Computed density and mean nearest-neighbour distance across crystals that contain bismuth

The density and mean nearest-neighbour distance of 19 crystals that contain bismuth were computed in MACE at the MACE-MPA-0+D3(BJ) level and are listed here. The mean atomic mass comes from the chemical formula, not from the calculations.

| crystal | structure | density (g/cm³) | mean nearest-neighbour distance (Å) | mean atomic mass (u) |
|---|---|---|---|---|
| BiI | C2/m | 7.025 | 3.09 | 167.94 |
| Bi2TeSe2 | R-3m | 7.742 | 2.95 | 140.70 |
| BiSb3Te6 | Pm | 6.914 | 3.04 | 133.99 |
| BiBr3 | P-31m | 5.223 | 2.88 | 112.17 |
| BiSb3Se6 | Cm | 6.508 | 2.83 | 104.81 |
| Mn2CuBiSe4 | Cm | 5.947 | 2.48 | 87.29 |
| K2CuBiBr6 | Fm-3m | 4.256 | 2.88 | 83.01 |
| ScBiTeO2 | I4mm | 7.662 | 2.39 | 82.71 |
| YBi2BrO4 | P4/mmm | 7.838 | 2.41 | 81.35 |
| CuBiP2Se6 | P-31c | 5.533 | 2.33 | 80.83 |
| KBiS2 | P4/mmm | 5.241 | 2.85 | 78.05 |
| KBiS2 | R-3m | 4.866 | 2.92 | 78.05 |
| KBiS2 | Imma | 5.073 | 2.87 | 78.05 |
| ScPb2BiO6 | Imm2 | 8.576 | 2.13 | 76.43 |
| NbBiO4 | Cmmm | 7.002 | 2.06 | 60.98 |
| NbBiCl8 | P2 | 3.372 | 2.41 | 58.55 |
| Ga2InBiO6 | R3 | 7.910 | 2.02 | 55.92 |
| LaAl2BiO6 | R32 | 7.533 | 2.02 | 49.78 |
| Al3BiO6 | Cm | 5.592 | 1.88 | 38.59 |

The largest mean nearest-neighbour distance in the table belongs to BiI, at 3.09 Å, and the smallest to Al3BiO6, at 1.88 Å. In most pairs, the crystal with the higher mean atomic mass also has the larger mean nearest-neighbour distance. Compare Mn2CuBiSe4 with KBiS2 (R-3m): the mean atomic mass is 87.29 u against 78.05 u, while the mean nearest-neighbour distance is 2.48 Å against 2.92 Å, so Mn2CuBiSe4 has the smaller mean nearest-neighbour distance despite the higher mean atomic mass. The comparison of ScBiTeO2 with KBiS2 (P4/mmm) gives one more exception. Although ScBiTeO2 has the higher mean atomic mass (82.71 u against 78.05 u), its mean nearest-neighbour distance is smaller than that of KBiS2 (P4/mmm) (2.39 Å against 2.85 Å).